### Crystals of space group Pm-3m that contain oxygen: computed lattice parameter a, maximum zone-centre phonon frequency without LO shift and band gap

LDA calculations with Quantum ESPRESSO were performed for 6 crystals of space group Pm-3m that contain oxygen, and the resulting lattice parameter a, maximum zone-centre phonon frequency without LO shift and band gap are given in the table.

```
crystal	a (Å)	max. phonon at Γ, no LO shift (cm⁻¹)	band gap (eV)
TaO	4.163	549.0	0.000
K3ClO	4.978	300.2	0.891
NbO	4.164	530.4	0.000
VO	3.843	588.2	0.000
Li3ClO	3.773	601.4	4.688
Na3ClO	4.393	447.4	2.162
```

The lattice parameters a range from 3.773 Å for Li3ClO to 4.978 Å for K3ClO. No crystal deviates from the inverse relation: the sequence by maximum zone-centre phonon frequency without LO shift is the sequence by lattice parameter a read backwards.